For 15 films that contain germanium, we worked out the minimum direct gap and electron affinity. The method was LDA, and the program was SIESTA 5.4.2. The table shows the values. The relaxation of the structures was done beforehand, with r2SCAN.

```
crystal            crystal structure             film  minimum direct gap (eV)  electron affinity (eV)
Ge2SnO6(001)                    C2/c            5.3 Å                      1.3                   6.022
Sc2GeTe3Se(010)                 Imm2           14.5 Å                      0.5                   4.436
Ge3N4(0001)                   P6_3/m            7.7 Å                      0.8                   5.236
LiGe2N3(110)                  Cmc2_1           14.3 Å                      2.6                   3.298
Al4GeO8(001)                    C2/m           22.7 Å                      2.0                   4.868
GeSnSeS(11-20)                   R3m            8.0 Å                      1.2                   4.001
Ge3C2(110)                      Imm2           11.4 Å                      0.3                   4.575
Ge2N2O(110)                   Cmc2_1           14.8 Å                      2.3                   4.614
GeO2(101)                     rutile            4.8 Å                      3.3                   4.966
MgSc2GeO6(010)                P2_1/c           10.6 Å                      3.0                   3.498
Ge4SnTe4Se(11-20)                R3m            6.3 Å                      0.8                   4.466
HfGeN2O(010)                      Cc           12.3 Å                      2.0                   2.934
GeSnSb2Te5(010)                   Cm           12.4 Å                      0.6                   4.211
Ca2Ge(010)                      Pnma            9.6 Å                      0.3                   2.076
SiGe(11-20)                 wurtzite  9.9 Å, H-capped                      1.8                   3.341
```

The electron affinity does not tell us much about the minimum direct gap in this table. There is no clear pattern. The electron affinity is largest for Ge2SnO6(001), at 6.022 eV. It is smallest for Ca2Ge(010), at 2.076 eV. Compare Ge3C2(110) and Ge2N2O(110). Their electron affinity is nearly equal, at 4.575 eV and 4.614 eV. Their minimum direct gap differs clearly, at 0.3 eV and 2.3 eV.